## Crystals of four elements: Young's modulus and mean nearest-neighbour distance

The table below lists the Young's modulus and mean nearest-neighbour distance of 15 crystals of four elements. I calculate all values with PET-MAD-S 1.6 in UPET.

\begin{tabular}{lrr}
\hline
crystal & Young's modulus (GPa) & mean nearest-neighbour distance (Å) \\
\hline
CsSrBrCl2 (P4/mmm) & 27.15 & 3.10 \\
Zn3Hg3Te5Se (P31m) & 43.00 & 2.65 \\
Al3GaInSb5 (Imm2) & 64.10 & 2.69 \\
MgZn2SeS2 (P3m1) & 71.28 & 2.37 \\
Zn6BeHgS8 (P3m1) & 83.00 & 2.30 \\
AlGa3InAs5 (Imm2) & 92.52 & 2.48 \\
AlIn5As2N4 (Cm) & 106.94 & 2.16 \\
ZrGeSn3C3 (R3m) & 107.26 & 2.26 \\
Na6WSnO8 (P2) & 112.84 & 2.08 \\
Na2SbPN4 (I-4) & 132.38 & 1.89 \\
Sr4RuMoO8 (Cmmm) & 190.26 & 2.11 \\
Zr2TiWSi8 (C222) & 250.93 & 2.58 \\
YSc2InN4 (P2/m) & 294.87 & 2.29 \\
Si8GeSnC10 (Pm) & 377.19 & 1.90 \\
HfTa2Nb3C6 (Cm) & 383.51 & 2.23 \\
\hline
\end{tabular}

Of all the crystals here, CsSrBrCl2 comes out with the largest mean nearest-neighbour distance (3.10 Å), while Na2SbPN4 has the smallest (1.89 Å). As a rule, though not a strict one, a crystal with a higher Young's modulus has a smaller mean nearest-neighbour distance. Against this tendency, Zr2TiWSi8 has a higher Young's modulus than AlIn5As2N4 (250.93 GPa against 106.94 GPa) and yet a larger mean nearest-neighbour distance (2.58 Å against 2.16 Å).